Calculations with PET-MAD-S 1.6 in UPET 0.3.1 supply the formation energy, volume per atom and density of 12 crystals of four elements, and the table collects the results. The mean atomic mass given in the table is not a result of the calculations but follows directly from the chemical formula.

```
crystal       structure  mean atomic mass (u)  formation energy (eV/atom)  volume per atom (Å³)  density (g/cm³)
ZnHg2Pb3Te6        P3m1                154.48                       -0.30                 39.59            6.480
ZnPbSbP            Pmm2                106.33                       -0.01                 28.26            6.248
AlIn4As2N3          R3m                 67.81                       -0.14                 18.73            6.013
BeSnTeC      I2_12_12_1                 66.83                        0.41                 19.26            5.762
GaInBAs3           P3m1                 70.02                       -0.05                 21.42            5.429
YGa2BN4            P3m1                 36.90                       -0.57                 11.69            5.243
Tl2SnPbI6        P4/mmm                149.61                       -0.71                 47.93            5.183
ZnCd3Se2S2           Pm                 78.08                       -0.80                 25.44            5.098
AlGa2Sb2As         P3m1                 80.81                       -0.29                 27.07            4.958
KTlPb2I6         P4/mmm                141.93                       -0.98                 49.66            4.746
LiAlCd2Se4        I-42m                 71.83                       -1.02                 25.91            4.604
Rb2GaAuCl6        Fm-3m                 65.03                       -1.46                 26.31            4.104
```

If we order the crystals by density, we see that those with a higher density mostly also have a higher formation energy, though not in every case. A counterexample is provided by ZnHg2Pb3Te6, whose density of 6.480 g/cm³ is higher than the 5.762 g/cm³ of BeSnTeC, while its formation energy (-0.30 eV/atom) is nevertheless lower than the 0.41 eV/atom of BeSnTeC. Likewise, YGa2BN4 has a higher density than AlGa2Sb2As, at 5.243 g/cm³ compared with 4.958 g/cm³, and yet the formation energy of YGa2BN4 (-0.57 eV/atom) is lower than that of AlGa2Sb2As (-0.29 eV/atom).